For 9 films with (110) faces, we calculated the density of states near the Fermi level and surface energy with PBEsol, using GPAW. The results are collected in the table below.

| crystal | crystal structure | film | DOS within 0.2 eV of the Fermi level (states/eV per atom) | surface energy (J/m²) |
|---|---|---|---|---|
| FeCo2Ge(110) | Heusler | 4.0 Å | 0.9 | 2.0 |
| WMoSi3Ge(110) | P4mm | 9.1 Å | 0.5 | 2.3 |
| Ni2AuBi(110) | Heusler | 4.4 Å | 1.2 | 0.9 |
| Lu2MgGa(110) | Heusler | 5.0 Å | 1.0 | 1.2 |
| Ti4CuAg(110) | P4/mmm | 8.2 Å | 1.4 | 2.1 |
| Sb2AsS2(110) | C2/m | 3.7 Å | 0.2 | 0.4 |
| Cu(110) | fcc | 18.9 Å | 0.3 | 1.9 |
| CrB4(110) | Immm | 4.9 Å | 0.5 | 2.7 |
| TiAl(110) | Pmmm | 4.7 Å | 1.3 | 1.6 |

Looking at the surface energy, the largest value belongs to CrB4(110) (2.7 J/m²) and the smallest to Sb2AsS2(110) (0.4 J/m²). The surface energy and the density of states near the Fermi level do not appear to be related in any systematic way here.